For each of 10 point defects in crystals that contain aluminium, the table gives the distance to the site's neighbours, density of states near the Fermi level, substitution energy and change in volume per atom, computed with r2SCAN+SOC using the unnamed code.

| crystal | crystal structure | defect | mean distance to neighbours (Å) | DOS within 0.4 eV of the Fermi level (states/eV per atom) | substitution energy (eV) | change in volume (%) |
|---|---|---|---|---|---|---|
| Nb4Al3 | P6/mmm | Zn-doped, cell of 28 atoms | 2.8059 | 0.73 | 0.23 | -0.4 |
| AlRu | CsCl type | Li-doped, cell of 32 atoms | 2.5795 | 0.79 | 2.70 | -0.3 |
| AlPt3 | Cu3Au type | Pd-doped, cell of 32 atoms | 2.7459 | 0.58 | 0.10 | -0.1 |
| AlCo | CsCl type | Zn-doped, cell of 32 atoms | 2.4617 | 0.38 | 1.10 | 0.0 |
| TaAl3 | I4/mmm | Nb-doped, cell of 36 atoms | 2.8151 | 0.16 | -0.48 | 0.1 |
| TiAlCu2 | Heusler | Nb-doped, cell of 32 atoms | 2.6416 | 0.44 | 0.91 | 0.5 |
| AlPt | P2_13 | Ag-doped, cell of 32 atoms | 2.6835 | 0.11 | 1.71 | 0.6 |
| MnAl12 | Im-3 | In-doped, cell of 26 atoms | 2.8520 | 0.29 | 0.72 | 2.0 |
| Al | fcc | Sb-doped, cell of 36 atoms | 2.9297 | 0.36 | 1.28 | 2.1 |
| Al3Ni2 | P-3m1 | Pb-doped, cell of 30 atoms | 2.7830 | 0.26 | 1.84 | 2.3 |

A higher density of states near the Fermi level tends to go with a smaller change in volume per atom in this table. The comparison of Sb-doped Al with Nb-doped TaAl3 goes against the trend. With 0.36 states/eV per atom to 0.16 states/eV per atom, Sb-doped Al has the higher density of states near the Fermi level, but with 2.1 % to 0.1 %, its change in volume per atom is the larger of the two.

The same thing happens with Pb-doped Al3Ni2 and Ag-doped AlPt, whose densities of states near the Fermi level are 0.26 states/eV per atom and 0.11 states/eV per atom respectively. Despite the higher density of states near the Fermi level, Pb-doped Al3Ni2 ends up with a change in volume per atom of 2.3 %, which is larger than the 0.6 % of Ag-doped AlPt. No crystal in the table has a change in volume per atom above that of Pb-doped Al3Ni2, which comes to 2.3 %, and none falls below that of Zn-doped Nb4Al3, at -0.4 %.

These energies are for neutral defects, with atoms exchanged against the pure elements.